For 6 crystals of space group P-1, I ran r2SCAN calculations in GPAW and collected the band gaps in the table below. The crystal structures were relaxed with r2SCAN+D3(BJ) beforehand, and these calculations use those geometries. The calculations do not produce the mean atomic mass. It is taken from the formula.

| crystal | band gap (eV) | mean atomic mass (u) |
|---|---|---|
| MnS2 | 0.4 | 39.69 |
| CuPbH12N2O6 | 1.5 | 18.49 |
| CuSiH12N2O6 | 1.6 | 10.35 |
| CuGeH12N2O6 | 1.6 | 12.38 |
| CuSnH12N2O6 | 1.7 | 14.47 |
| HfSnCl8 | 3.0 | 58.08 |

The band gap ranges from 0.4 eV for MnS2 up to 3.0 eV for HfSnCl8. The mean atomic mass does not follow the band gap in any clear way across these crystals. For CuSiH12N2O6 1.6 eV, CuGeH12N2O6 1.6 eV, CuSnH12N2O6 1.7 eV, CuPbH12N2O6 1.5 eV, where only one element moves down the group, the band gap goes up at some steps and down at others. Calculations of this kind do not show whether all of these crystals can be made, and some of them exist only on paper.